**Computed maximum atomic spin moment and defect formation energy for magnesium vacancies**

This table lists the maximum atomic spin moment and defect formation energy of 16 magnesium vacancies, calculated with r2SCAN in GPAW.

| crystal | crystal structure | defect | max. spin moment of an atom (μB) | defect formation energy (eV) |
|---|---|---|---|---|
| MgCN2 | R-3m | Mg vacancy, cell of 31 atoms | 0.1 | 7.32 |
| MgCO3 | R-3c | Mg vacancy, cell of 39 atoms | 0.1 | 10.12 |
| MgO | rock salt | Mg vacancy, cell of 31 atoms | 0.1 | 9.25 |
| MgO2 | Pa-3 | Mg vacancy, cell of 23 atoms | 0.1 | 8.81 |
| Mg2TiSiO6 | R3 | Mg vacancy (site 2 of 2), cell of 39 atoms | 0.2 | 9.37 |
| MgTe | wurtzite | Mg vacancy, cell of 35 atoms | 0.2 | 2.37 |
| MgSiO3 | R3c | Mg vacancy, cell of 39 atoms | 0.2 | 8.92 |
| Mg4CdSe5 | R3m | Mg vacancy (site 3 of 4), cell of 29 atoms | 0.2 | 5.74 |
| MgCdS2 | P3m1 | Mg vacancy, cell of 35 atoms | 0.2 | 6.53 |
| MgZnO2 | Cm | Mg vacancy (site 1 of 3), cell of 35 atoms | 0.2 | 8.94 |
| Mg4SiGeO8 | P3m1 | Mg vacancy (site 2 of 2), cell of 27 atoms | 0.2 | 11.13 |
| Mg2GeO4 | spinel | Mg vacancy, cell of 27 atoms | 0.2 | 9.42 |
| Mg4CdS5 | R3m | Mg vacancy (site 2 of 4), cell of 29 atoms | 0.3 | 6.70 |
| Mg4SiSnO8 | F-43m | Mg vacancy, cell of 27 atoms | 0.3 | 9.30 |
| Mg3CdF8 | P2/m | Mg vacancy (site 2 of 2), cell of 23 atoms | 0.4 | 13.98 |
| MgMnO3 | R-3 | Mg vacancy, cell of 39 atoms | 2.8 | 8.56 |

For this set, the maximum atomic spin moment and the defect formation energy look largely unrelated. The 10 crystals that contain oxygen have a mean defect formation energy of 9.38 eV, the others one of 7.11 eV.

Each defect is neutral, and its energy assumes atoms are exchanged with the pure elements.